Crystals that contain silver and their formation energy, density and effective hole mass

This table covers 6 crystals that contain silver. It gives their formation energy, density and effective hole mass, calculated with rSCAN. The program was GPAW. The mean atomic mass is not a calculated result. It follows from the formula.

```
crystal   structure  formation energy (eV/atom)  mean atomic mass (u)  density (g/cm³)  hole mass (mₑ)
NaAgIBr         R3m                       -1.08                  84.4             4.95           0.876
NaAgBrCl        R3m                       -1.27                  61.6             4.37           1.246
AgNO3           R3m                       -0.28                  34.0             4.66           2.134
Li7AgO4       P-43m                       -1.61                  18.4             3.24           1.849
AgPO3           R3m                       -1.33                  37.4             4.50           2.921
Ag2GeS3      Cmc2_1                       -0.31                  64.1             4.76           0.952
```

The formation energy is highest for AgNO3, -0.28 eV/atom, and lowest for Li7AgO4, -1.61 eV/atom. There is a positive tendency. Where the density is higher, the formation energy is mostly higher too. An exception: NaAgIBr has a higher density than AgNO3 (4.95 g/cm³ against 4.66 g/cm³). Its formation energy is lower all the same (-1.08 eV/atom against -0.28 eV/atom).